### Table of maximum atomic spin moment and gap between filled and empty levels for oxygen interstitials in crystals that contain oxygen

The table lists 7 oxygen interstitials in crystals that contain oxygen with their maximum atomic spin moment and gap between filled and empty levels. We calculate all values with PBEsol in GPAW.

| crystal | crystal structure | defect | max. spin moment of an atom (μB) | gap between filled and empty levels (eV) |
|---|---|---|---|---|
| ScAlCu2O4 | P2/m | O interstitial, cell of 33 atoms | 0.36 | 0.3 |
| Fe2TeSO8F2 | C2 | O interstitial, cell of 29 atoms | 3.94 | 0.6 |
| MgMnO2 | P2_1/m | O interstitial, cell of 33 atoms | 4.18 | 0.8 |
| InCuO2 | R-3m | O interstitial, cell of 29 atoms | 0.36 | 0.2 |
| CuCrO2 | C2/m | O interstitial, cell of 33 atoms | 2.59 | 0.0 |
| MnP2O6 | P-31m | O interstitial, cell of 28 atoms | 4.44 | 2.0 |
| CrBO3 | R-3c | O interstitial, cell of 41 atoms | 2.72 | 1.3 |

The O interstitial in MnP2O6 has the largest gap between filled and empty levels in the table, at 2.0 eV. The O interstitial in CuCrO2 has the smallest, at 0.0 eV. As a rule, a larger maximum atomic spin moment comes with a larger gap between filled and empty levels. The rule is a tendency, not a law. The O interstitial in ScAlCu2O4 has a maximum atomic spin moment of 0.36 μB and a gap between filled and empty levels of 0.3 eV. The O interstitial in CuCrO2 has a larger maximum atomic spin moment, 2.59 μB. Its gap between filled and empty levels, 0.0 eV, is nonetheless smaller. This pair goes against the trend.